Below are 9 films with (001) faces that contain cobalt with their density of states near the Fermi level and net spin moment per atom, all computed with PBE using VASP.

\begin{tabular}{lrrrr}
\hline
crystal & crystal structure & film & DOS within 0.2 eV of the Fermi level (states/eV per atom) & net moment per atom (μB) \\
\hline
Fe3Co2(001) & – & 9 Å, Co at the surface & 1.297 & 2.26 \\
FeCo4(001) & Immm & 12.6 Å & 1.065 & 1.87 \\
Co2Ir(001) & C2/c & 4.2 Å & 1.234 & 1.45 \\
CoPd(001) & Fd-3m & 7.5 Å & 1.307 & 1.11 \\
CoRh2(001) & – & 12 Å, Co at the surface & 1.448 & 0.81 \\
CoCu2(001) & I4/mmm & 11.2 Å & 0.911 & 0.55 \\
Co2Ni3H5(001) & – & 9 Å, Co at the surface & 0.775 & 0.33 \\
Ga3CoPt2(001) & – & 8 Å, Co at the surface & 0.718 & 0.17 \\
TiAl5Co(001) & – & 13 Å, Ti at the surface & 0.611 & 0.04 \\
\hline
\end{tabular}

Crystals with a higher density of states near the Fermi level tend to have a larger net spin moment per atom. An exception: CoRh2(001) has a higher density of states near the Fermi level than FeCo4(001) (1.448 states/eV per atom against 1.065 states/eV per atom), yet its net spin moment per atom is smaller (0.81 μB against 1.87 μB). No crystal in the table exceeds Fe3Co2(001) in net spin moment per atom (2.26 μB), and none falls below TiAl5Co(001) (0.04 μB). Close in density of states near the Fermi level (1.297 states/eV per atom, 1.307 states/eV per atom), Fe3Co2(001) and CoPd(001) are clearly apart in net spin moment per atom (2.26 μB, 1.11 μB).